Computed values of the mean nearest-neighbour distance, ionisation energy and minimum direct gap are given for 9 sheets that contain tellurium. We used r2SCAN+D3(BJ) within GPAW.

```json
[
  {"crystal": "Al2GaTe3", "form": "2 layers", "mean nearest-neighbour distance (Å)": 2.5752, "ionisation energy (eV)": 5.16, "minimum direct gap (eV)": 1.96},
  {"crystal": "AlTe", "form": "2 layers", "mean nearest-neighbour distance (Å)": 2.6031, "ionisation energy (eV)": 5.18, "minimum direct gap (eV)": 2.16},
  {"crystal": "HfTeSe", "form": "turned 180°, Se over Hf", "mean nearest-neighbour distance (Å)": 2.7394, "ionisation energy (eV)": 4.94, "minimum direct gap (eV)": 0.96},
  {"crystal": "In2Te5", "form": "2 layers", "mean nearest-neighbour distance (Å)": 2.8062, "ionisation energy (eV)": 5.16, "minimum direct gap (eV)": 1.41},
  {"crystal": "InTe", "form": "2 layers", "mean nearest-neighbour distance (Å)": 2.8072, "ionisation energy (eV)": 5.30, "minimum direct gap (eV)": 1.51},
  {"crystal": "HgPbTe2", "form": "parallel, Te over Hg", "mean nearest-neighbour distance (Å)": 2.8863, "ionisation energy (eV)": 5.43, "minimum direct gap (eV)": 0.75},
  {"crystal": "Bi2TeSe2", "form": "turned 180°, Se over Te", "mean nearest-neighbour distance (Å)": 2.9376, "ionisation energy (eV)": 5.82, "minimum direct gap (eV)": 1.15},
  {"crystal": "Bi2Te2S", "form": "single layer", "mean nearest-neighbour distance (Å)": 3.0140, "ionisation energy (eV)": 5.62, "minimum direct gap (eV)": 1.51},
  {"crystal": "Bi2Te3", "form": "2 layers", "mean nearest-neighbour distance (Å)": 3.0932, "ionisation energy (eV)": 5.24, "minimum direct gap (eV)": 0.88}
]
```

- A larger mean nearest-neighbour distance usually goes with a higher ionisation energy in this set.
- The trend does not hold for Bi2Te3 and HgPbTe2. Bi2Te3 has a mean nearest-neighbour distance of 3.0932 Å, which is larger than the 2.8863 Å of HgPbTe2. Its ionisation energy of 5.24 eV is still lower than the 5.43 eV of HgPbTe2.
- Among these crystals, the mean nearest-neighbour distance is largest for Bi2Te3 (3.0932 Å). It is smallest for Al2GaTe3 (2.5752 Å).